**Films that contain platinum: calculated work function and surface energy**

Gathered in the table are 12 films that contain platinum, together with their work function and surface energy as calculated with GPAW using PBE.

```
crystal          crystal structure    film  work function (eV)  surface energy (J/m²)
Pt2Si3(11-20)             P6_3/mmc   3.9 Å                4.89                    1.2
Al3Pt2(10-10)                P-3m1  11.0 Å                4.67                    1.9
ZrTiPt2Si2(100)             Pmn2_1   3.9 Å                4.31                    2.0
PdPtSbI(11-20)                P3m1   4.2 Å                4.43                    0.3
VPt2(001)                     Immm  16.8 Å                5.21                    2.2
SrIn2Pt(001)                  Cmcm   4.0 Å                3.66                    0.8
PtTeSe(11-20)                P-3m1   5.9 Å                5.16                    0.6
Pt2Ge(10-10)                 P-62m  11.9 Å                5.01                    1.2
Cu3Pt(110)                    Pmmm   8.7 Å                4.98                    1.3
Pt2SiGe(010)                Pmc2_1  18.2 Å                4.60                    1.6
TiPt(100)                     Pmma   4.6 Å                4.47                    1.7
PtSi4(101)                  P4/nbm   3.6 Å                4.35                    0.7
```

At one end of the range of work functions stands VPt2(001) with 5.21 eV, at the other SrIn2Pt(001) with 3.66 eV. Within this table, the surface energy and the work function show no clear relation to each other.